Using VASP 6.6.1 with TPSS, we obtained the effective hole mass and band gap of 7 crystals of three elements, listed in the table below. Structures used here come from earlier relaxations with LDA.

\begin{tabular}{lrr}
\hline
crystal & hole mass (mₑ) & band gap (eV) \\
\hline
TaGaO4 (P1) & 1.870 & 4.37 \\
SnSiO4 (I4\_1md) & 1.335 & 2.83 \\
Mg2IBr3 (P-6m2) & 1.881 & 2.07 \\
K2SeO (P6\_3mc) & 1.103 & 1.21 \\
WSnO5 (Pmn2\_1) & 2.389 & 0.63 \\
ZrSnS4 (Imma) & 0.627 & 0.48 \\
Cd2IBr3 (P-6m2) & 1.732 & 0.45 \\
\hline
\end{tabular}

At the top of the effective hole mass range stands WSnO5 with 2.389 mₑ. At the bottom stands ZrSnS4 with 0.627 mₑ. Sorting the crystals by effective hole mass gives no recognizable pattern in the band gap. A similar effective hole mass does not guarantee a similar band gap. TaGaO4 and Mg2IBr3 have effective hole masses of 1.870 mₑ and 1.881 mₑ but band gaps of 4.37 eV and 2.07 eV.